Crystals of space group P2/m: formation energy and volume per atom

The table lists the formation energy and volume per atom of 9 crystals of space group P2/m, calculated with optB88-vdW in CP2K 2026.2. The mean atomic mass is derived from the formula alone.

```json
[
  {"crystal": "Ge4Te2SeS", "formation energy (eV/atom)": -0.203, "volume per atom (Å³)": 25.10, "mean atomic mass (u)": 82},
  {"crystal": "Sn3Pb5Se8", "formation energy (eV/atom)": -0.573, "volume per atom (Å³)": 30.31, "mean atomic mass (u)": 126},
  {"crystal": "ZrSnTe4", "formation energy (eV/atom)": -0.480, "volume per atom (Å³)": 33.77, "mean atomic mass (u)": 120},
  {"crystal": "ZrHfS4", "formation energy (eV/atom)": -1.849, "volume per atom (Å³)": 22.48, "mean atomic mass (u)": 66},
  {"crystal": "TaReW2S8", "formation energy (eV/atom)": -0.807, "volume per atom (Å³)": 18.64, "mean atomic mass (u)": 83},
  {"crystal": "ZrHfTi6N8", "formation energy (eV/atom)": -1.949, "volume per atom (Å³)": 10.21, "mean atomic mass (u)": 42},
  {"crystal": "TaNb2ReS8", "formation energy (eV/atom)": -1.058, "volume per atom (Å³)": 19.55, "mean atomic mass (u)": 67},
  {"crystal": "TaV2ReS8", "formation energy (eV/atom)": -0.993, "volume per atom (Å³)": 18.46, "mean atomic mass (u)": 60},
  {"crystal": "ZrHfTi2S8", "formation energy (eV/atom)": -1.688, "volume per atom (Å³)": 20.95, "mean atomic mass (u)": 52}
]
```

In most cases, a crystal with a higher formation energy also has a higher mean atomic mass. Compared with Sn3Pb5Se8, Ge4Te2SeS has the higher formation energy (−0.203 eV/atom against −0.573 eV/atom) and still the lower mean atomic mass (82 u against 126 u). At −0.203 eV/atom, the formation energy of Ge4Te2SeS is the highest in the table. That of ZrHfTi6N8, at −1.949 eV/atom, is the lowest. A mean formation energy of −1.829 eV/atom holds for the 3 crystals that contain hafnium, and one of −0.686 eV/atom for the others.